The volume per atom and density of crystals of two elements, calculated

For 12 crystals of two elements, the table shows volume per atom and density. These are results of PBE calculations run in Quantum ESPRESSO. Unlike the other columns, mean atomic mass follows from the formula alone.

```json
[
  {"crystal": "PO2", "structure": "fluorite", "volume per atom (Å³)": 9.08, "density (g/cm³)": 3.84, "mean atomic mass (u)": 20.99},
  {"crystal": "V2H", "structure": "I4_1/amd", "volume per atom (Å³)": 9.62, "density (g/cm³)": 5.92, "mean atomic mass (u)": 34.30},
  {"crystal": "GeC", "structure": "Pm", "volume per atom (Å³)": 12.76, "density (g/cm³)": 5.51, "mean atomic mass (u)": 42.32},
  {"crystal": "NiS", "structure": "P4_2/m", "volume per atom (Å³)": 14.68, "density (g/cm³)": 5.13, "mean atomic mass (u)": 45.38},
  {"crystal": "ZnS", "structure": "P6_3mc", "volume per atom (Å³)": 20.13, "density (g/cm³)": 4.02, "mean atomic mass (u)": 48.72},
  {"crystal": "PdC", "structure": "rock salt", "volume per atom (Å³)": 10.87, "density (g/cm³)": 9.04, "mean atomic mass (u)": 59.22},
  {"crystal": "TaAl2", "structure": "fluorite", "volume per atom (Å³)": 20.46, "density (g/cm³)": 6.36, "mean atomic mass (u)": 78.30},
  {"crystal": "WC", "structure": "P6_3mc", "volume per atom (Å³)": 12.78, "density (g/cm³)": 12.73, "mean atomic mass (u)": 97.93},
  {"crystal": "AgSb3", "structure": "Cu3Au type", "volume per atom (Å³)": 25.64, "density (g/cm³)": 7.66, "mean atomic mass (u)": 118.29},
  {"crystal": "ReMo3", "structure": "Pm-3n", "volume per atom (Å³)": 15.70, "density (g/cm³)": 12.54, "mean atomic mass (u)": 118.52},
  {"crystal": "WMo2", "structure": "Fmmm", "volume per atom (Å³)": 15.88, "density (g/cm³)": 13.09, "mean atomic mass (u)": 125.25},
  {"crystal": "ZnAu3", "structure": "P-6m2", "volume per atom (Å³)": 17.18, "density (g/cm³)": 15.86, "mean atomic mass (u)": 164.07}
]
```

The volume per atom and the mean atomic mass broadly rise together in this table. ZnS goes against this. Its volume per atom is larger than that of WC (20.13 Å³ against 12.78 Å³), yet its mean atomic mass is lower (48.72 u against 97.93 u). Taking the 3 crystals that contain carbon, the volume per atom averages 12.14 Å³, against 16.49 Å³ for the remainder.